Crystals that contain arsenic: calculated maximum zone-centre phonon frequency without LO shift, mean nearest-neighbour distance and density

Here we compare 7 crystals that contain arsenic in terms of their maximum zone-centre phonon frequency without LO shift, mean nearest-neighbour distance and density. The values were computed with SevenNet-l3i5, using SevenNet 0.13.0.

| crystal | max. phonon at Γ, no LO shift (cm⁻¹) | mean nearest-neighbour distance (Å) | density (g/cm³) |
|---|---|---|---|
| InAs (rock salt) | 54.66 | 2.88 | 6.6 |
| GaIn3As2N2 (R3m) | 518.18 | 2.28 | 6.0 |
| SrCd2As2 (P-3m1) | 145.37 | 2.85 | 5.8 |
| Zn2SbAsO7 (C2/m) | 860.30 | 1.85 | 5.0 |
| AlBSbAs (R3m) | 573.54 | 2.26 | 4.6 |
| Al2BSb2As (P3m1) | 380.43 | 2.47 | 4.4 |
| Al3BiAs2O12 (C2) | 944.90 | 1.75 | 3.8 |

Crystals with a higher density mostly show a larger mean nearest-neighbour distance too, even if a few do not follow this pattern. The tendency breaks down for Zn2SbAsO7 and Al2BSb2As: Zn2SbAsO7 has the higher density of the two (5.0 g/cm³ against 4.4 g/cm³), yet its mean nearest-neighbour distance (1.85 Å) is smaller than that of Al2BSb2As (2.47 Å).